## Point defects in crystals that contain aluminium: calculated maximum shift of a host atom and density of states near the Fermi level

Using the unnamed code, we computed the maximum shift of a host atom and density of states near the Fermi level of 12 point defects in crystals that contain aluminium at the r2SCAN level. The results are listed in the table.

```
crystal,crystal structure,defect,max. shift of a host atom (Å),DOS within 0.4 eV of the Fermi level (states/eV per atom)
AlGa5Ru6,Pmmm,"Ga vacancy (site 2 of 3), cell of 23 atoms",0.08,0.9
La3AlO,Pm-3m,"Al vacancy, cell of 39 atoms",0.06,0.7
Ti2Al2NiCu2Ir,P-4m2,"Ni-on-Cu antisite (site 2 of 2), cell of 32 atoms",0.04,0.6
Nb2Al3Ni,P6_3/mmc,"Al-on-Nb antisite, cell of 36 atoms",0.05,0.5
Al3Fe2,I4/mmm,"Al-on-Fe antisite, cell of 25 atoms",0.15,0.5
CrAl,P4/nmm,"H interstitial, cell of 33 atoms",0.08,0.5
TiAl6Mo,C2/m,"Al vacancy (next to 8 Al, 1 Mo and 3 Ti), cell of 23 atoms",0.16,0.4
Al7Si,P4/mmm,"Al-on-Si antisite, cell of 32 atoms",0.04,0.4
Al2CuAg,P2/m,"Ag vacancy, cell of 31 atoms",0.08,0.3
Al8CoCuRu2,P4/mmm,"N interstitial, cell of 25 atoms",0.24,0.3
AlCuAg,Imm2,"Al-on-Cu antisite, cell of 27 atoms",0.24,0.2
Sr4AlMoO8,Cmmm,"Mo interstitial, cell of 29 atoms",0.65,0.1
```

In general, the maximum shift of a host atom decreases as the density of states near the Fermi level increases, so that a higher density of states near the Fermi level mostly goes with a smaller maximum shift of a host atom. For the Ga vacancy in AlGa5Ru6 and the Al-on-Si antisite in Al7Si the trend is reversed: the Ga vacancy in AlGa5Ru6 has the higher density of states near the Fermi level of the two (0.9 states/eV per atom against 0.4 states/eV per atom), while its maximum shift of a host atom is larger (0.08 Å against 0.04 Å).